Here we look at 11 crystals of three elements. Their maximum zone-centre phonon frequencies without LO shift, as listed below, are results of calculations with PET-OMAD-S, performed in UPET 0.3.1. The mean atomic mass is included for comparison. It is fixed by the formula and is not a computed result.

```
crystal,structure,"max. phonon at Γ, no LO shift (cm⁻¹)",mean atomic mass (u)
Li2MoO4,spinel,897,25
Ti2Al3C4,P6_3/mmc,895,25
SrP2C,R-3m,1266,40
NaLuC4,Cm,1846,41
Li5AgTe3,P-62m,424,58
TaInO4,I4_1/amd,875,60
Cd3Cu3P4,P-43m,317,65
Hf2Nb5N7,C2/m,620,66
Mg2ZnTe3,I-4m2,288,83
TaNbSe3,P2_1/m,300,102
IrSbS,P2_13,356,115
```

- Among these crystals, the maximum zone-centre phonon frequency without LO shift is highest for NaLuC4 and lowest for Mg2ZnTe3, with values of 1846 cm⁻¹ and 288 cm⁻¹ respectively.
- There is a general tendency for the mean atomic mass to be lower where the maximum zone-centre phonon frequency without LO shift is higher.
- The tendency does not hold for every pair. Compare NaLuC4 and Ti2Al3C4: NaLuC4 has the higher maximum zone-centre phonon frequency without LO shift (1846 cm⁻¹ against 895 cm⁻¹), while its mean atomic mass is higher (41 u against 25 u).
- It is useful to divide the table into two groups. For the 3 crystals that contain carbon, the mean maximum zone-centre phonon frequency without LO shift is 1336 cm⁻¹. For the other crystals it is 510 cm⁻¹.